**Results for crystals of space group Pm: mean nearest-neighbour distance, formation energy and density**

Below are calculated values for 10 crystals of space group Pm. The table gives the mean nearest-neighbour distance, formation energy and density, computed with rVV10 in the unnamed plane-wave code. The mean atomic mass comes from the formula, not from the calculations.

\begin{tabular}{lrrrr}
\hline
crystal & mean nearest-neighbour distance (Å) & formation energy (eV/atom) & mean atomic mass (u) & density (g/cm³) \\
\hline
Nb2SO3 & 2.13 & -2.05 & 44 & 4.85 \\
Zr2NbCN2 & 2.21 & -0.97 & 53 & 6.63 \\
Al4B4PN7 & 1.60 & -0.81 & 18 & 2.53 \\
ZrPtAs2Br2 & 2.66 & -0.74 & 99 & 6.88 \\
ZrPtSb2Br2 & 2.70 & -0.63 & 115 & 7.01 \\
ZrPtP2Br2 & 2.54 & -0.63 & 85 & 6.06 \\
VMo3Te4S4 & 2.54 & -0.53 & 81 & 6.09 \\
Ga2TeSe & 2.54 & -0.43 & 87 & 5.01 \\
VMo3Te5S3 & 2.58 & -0.42 & 89 & 6.37 \\
Ge6Sn2Te3Se5 & 2.71 & -0.23 & 91 & 5.41 \\
\hline
\end{tabular}

Crystals with a higher mean atomic mass mostly have a higher density as well. Compare Ge6Sn2Te3Se5 with Zr2NbCN2. The mean atomic mass is 91 u for Ge6Sn2Te3Se5 and 53 u for Zr2NbCN2. The density is 5.41 g/cm³ for Ge6Sn2Te3Se5 and 6.63 g/cm³ for Zr2NbCN2, so it is lower for the crystal with the higher mean atomic mass. The atoms of Ge6Sn2Te3Se5 are heavier than those of Zr2NbCN2. Still, Ge6Sn2Te3Se5 has the lower density. The reason is its volume per atom: 27.84 Å³ against 13.17 Å³.

These calculations do not show whether all of these crystals can be made. Some exist only on paper.